Crystals of space group Fm-3m: calculated effective electron mass and band gap

For 7 crystals of space group Fm-3m I computed effective electron mass and band gap at the AM05 level in Quantum ESPRESSO. The table gives the values. Before these calculations, I had relaxed the crystal structures with r2SCAN. The column with the mean atomic mass comes from the formulas, not from the calculations.

| crystal | electron mass (mₑ) | band gap (eV) | mean atomic mass (u) |
|---|---|---|---|
| Na3TlF6 | 0.6 | 3.53 | 38.7 |
| Na3InF6 | 0.6 | 4.95 | 29.8 |
| Na3GaF6 | 0.6 | 5.67 | 25.3 |
| Na3ScF6 | 0.6 | 5.87 | 22.8 |
| Mg2ZrHfO6 | 0.2 | 0.81 | 41.4 |
| KYSn2O6 | 0.2 | 1.54 | 46.1 |
| Na3YF6 | 0.6 | 5.44 | 27.2 |

As a rule, the mean atomic mass is lower where the band gap is larger, though not in every case. KYSn2O6 and Mg2ZrHfO6 are an exception. KYSn2O6 has the larger band gap (1.54 eV against 0.81 eV). Yet its mean atomic mass is higher, at 46.1 u against 41.4 u.

The series Na3GaF6 5.67 eV, Na3InF6 4.95 eV, Na3TlF6 3.53 eV shows the band gap falling at each step down the group. The largest value of band gap in this set, 5.87 eV, is that of Na3ScF6. The smallest, 0.81 eV, is that of Mg2ZrHfO6.